### Product of resistivity and mean free path, electron mean free path at 300 K and c-axis phonon-limited resistivity at 300 K across crystals that contain gold

For 9 crystals that contain gold we have calculated the product of resistivity and mean free path, electron mean free path at 300 K and c-axis phonon-limited resistivity at 300 K with PBEsol, using the unnamed code, and the results are collected in the following table.

| crystal | structure | resistivity × mean free path (×10⁻¹⁶ Ω m²) | electron mean free path at 300 K (nm) | c-axis phonon-limited resistivity at 300 K (μΩ cm) |
|---|---|---|---|---|
| BaIn2AuGe | I4mm | 20.9 | 9 | 50.45 |
| LaAu2Ge2 | I4/mmm | 17.3 | 8 | 18.49 |
| InAu2Sn | P-6m2 | 12.3 | 11 | 16.93 |
| AuPt3 | I4/mmm | 6.4 | 8 | 14.39 |
| AuPt2 | I4/mmm | 6.2 | 8 | 11.32 |
| InCuAuSn | P3m1 | 10.5 | 14 | 10.89 |
| InNi2Au | P4/mmm | 22.0 | 20 | 8.34 |
| AgAu | P3m1 | 9.0 | 36 | 3.48 |
| Na2Au | I4/mcm | 15.3 | 34 | 1.97 |

In most cases, a crystal with a longer electron mean free path at 300 K has a lower c-axis phonon-limited resistivity at 300 K, though this should be read as a tendency rather than a strict rule. The tendency does not hold for BaIn2AuGe and AuPt3. With a longer electron mean free path at 300 K (9 nm against 8 nm), BaIn2AuGe still has a higher c-axis phonon-limited resistivity at 300 K (50.45 μΩ cm against 14.39 μΩ cm).